Point defects in crystals that contain yttrium: distance to the site's neighbours, density of states near the Fermi level and change in volume per atom

Listed are 10 point defects in crystals that contain yttrium with their distance to the site's neighbours, density of states near the Fermi level and change in volume per atom, all computed at the PBEsol level in VASP.

| crystal | crystal structure | defect | mean distance to neighbours (Å) | DOS within 0.4 eV of the Fermi level (states/eV per atom) | change in volume (%) |
|---|---|---|---|---|---|
| YB6 | Pm-3m | 8.33% C | 1.65 | 0.168 | -2.0 |
| YNi2B2C | I4/mmm | 25% Au | 2.27 | 0.465 | 6.7 |
| YCo2Ge2 | I4/mmm | Pd-doped, cell of 25 atoms | 2.43 | 0.740 | 1.6 |
| TbYNi4 | F-43m | 25% Ag | 2.57 | 1.465 | 10.1 |
| YB2C2 | P4/mbm | Sc-doped, cell of 40 atoms | 2.65 | 0.170 | -1.2 |
| YAlIr | Imma | 8.33% Zn | 2.65 | 0.625 | -0.2 |
| Y2Zn17 | R-3m | 5.88% Ni | 2.76 | 0.353 | -1.4 |
| YHfC4 | Pmmm | 25% Ca | 2.79 | 0.216 | 0.6 |
| YNi4B | P6/mmm | 16.7% Sc | 2.81 | 0.565 | -0.9 |
| YRh2 | cubic Laves | 12.5% La | 3.15 | 0.701 | 0.8 |

Density of states near the Fermi level and change in volume per atom tend to rise together: a higher density of states near the Fermi level mostly means a larger change in volume per atom. Against this, YAlIr with 8.33% Zn has a higher density of states near the Fermi level than YNi2B2C with 25% Au (0.625 states/eV per atom against 0.465 states/eV per atom) but a smaller change in volume per atom (-0.2 % against 6.7 %). Of these crystals, TbYNi4 with 25% Ag has the largest change in volume per atom, at 10.1 %, and YB6 with 8.33% C the smallest change in volume per atom, at -2.0 %.